# Elastic constant C12 and mean nearest-neighbour distance for a set of crystals of space group P4/mmm that contain oxygen

This table holds 6 crystals of space group P4/mmm that contain oxygen. The elastic constant C12 and mean nearest-neighbour distance shown for each were calculated with rigid-ion Morse in LAMMPS.

```
crystal    C12 (GPa)  mean nearest-neighbour distance (Å)
CaTiAl2O6        204                                1.980
Ca3MgO4          110                                2.267
BaSrGe2O6        162                                2.083
BaCaZr2O6         77                                2.244
CaTi2ZnO6        116                                2.073
BaFe2SnO6        182                                2.085
```

The elastic constant C12 ranges from 77 GPa for BaCaZr2O6 up to 204 GPa for CaTiAl2O6. As a rule, where the elastic constant C12 is higher, the mean nearest-neighbour distance is smaller. Among the exceptions I count BaFe2SnO6 and CaTi2ZnO6. Here the crystal with the higher elastic constant C12, BaFe2SnO6 (182 GPa against 116 GPa), has the larger mean nearest-neighbour distance (2.085 Å against 2.073 Å).